### Films that contain silicon and their density of states near the Fermi level and work function

This table holds calculated values for 14 films that contain silicon. It gives their density of states near the Fermi level and work function. PBE in CP2K was used. The crystal structures were relaxed beforehand with a different method, LDA.

```
crystal          crystal structure                   film  DOS within 0.2 eV of the Fermi level (states/eV per atom)  work function (eV)
CoSi2(111)                fluorite                 15.3 Å                                                      0.450                5.10
Co2PdSi6(10-11)              P-3m1                  9.3 Å                                                      0.412                5.04
NiPtSi2(010)                Pmc2_1                 11.5 Å                                                      0.485                4.79
MoSiGe(100)                 Pmn2_1                 10.1 Å                                                      0.234                4.64
NiSi2(111)                fluorite                 12.4 Å                                                      0.309                4.58
PdSi(001)                     Pnma                 12.1 Å                                                      0.419                4.57
TaSiGe(010)                   Fdd2                 10.9 Å                                                      0.613                4.53
MoSi2(001)                  I4/mmm                 15.6 Å                                                      0.227                4.51
WMoSi4(100)                   C2/m                  7.8 Å                                                      0.479                4.50
TaSi2(0001)                 P6_222                 10.9 Å                                                      0.680                4.35
TiVSi4(001)                      –  8 Å, V at the surface                                                      0.684                4.14
Ta2Si(101)                  I4/mcm                  5.8 Å                                                      0.823                4.02
TiSi2(001)                    Fddd                 10.6 Å                                                      0.563                3.78
TiSi(010)                     Cmmm                  8.1 Å                                                      0.805                3.60
```

Crystals with a higher density of states near the Fermi level mostly have a smaller work function. CoSi2(111) is an exception. Its density of states near the Fermi level is higher than that of MoSi2(001) (0.450 states/eV per atom against 0.227 states/eV per atom). But its work function is larger: 5.10 eV against 4.51 eV.

The trend likewise fails for NiPtSi2(010) and PdSi(001). With 0.485 states/eV per atom, NiPtSi2(010) has a higher density of states near the Fermi level than PdSi(001) at 0.419 states/eV per atom. But NiPtSi2(010) has a larger work function: 4.79 eV against 4.57 eV. Mean density of states near the Fermi level of the 3 crystals that contain molybdenum: 0.313 states/eV per atom. Mean density of states near the Fermi level of the others: 0.568 states/eV per atom.